# Mean nearest-neighbour distance and effective electron mass for a set of sheets that contain selenium

Using tblite with GFN1-xTB, mean nearest-neighbour distance and effective electron mass were computed for 14 sheets that contain selenium, and these values make up the table below.

```
crystal,mean nearest-neighbour distance (Å),electron mass (mₑ)
W3MoSe2S6,2.44,0.483
WMo3Se2S6,2.45,0.535
Mo2SeS3,2.47,0.546
Mo4TeSeS6,2.48,0.595
Mo3Se2S4,2.48,0.555
WMo3Se6S2,2.49,0.572
MoSeS,2.50,0.564
W3MoSe8,2.53,0.583
W2MoSe6,2.53,0.578
PtSe2,2.54,0.437
Zr2SeS3,2.56,1.569
MoSe2,2.57,0.590
Zr2Se3S,2.61,1.463
ZrSe2,2.67,0.894
```

Mean nearest-neighbour distance and effective electron mass tend to move together here, a larger mean nearest-neighbour distance mostly coming with a larger effective electron mass. Against the tendency, PtSe2 combines a larger mean nearest-neighbour distance than Mo4TeSeS6 (2.54 Å against 2.48 Å) with an effective electron mass that is smaller (0.437 mₑ against 0.595 mₑ). The effective electron mass ranges from 0.437 mₑ for PtSe2 up to 1.569 mₑ for Zr2SeS3.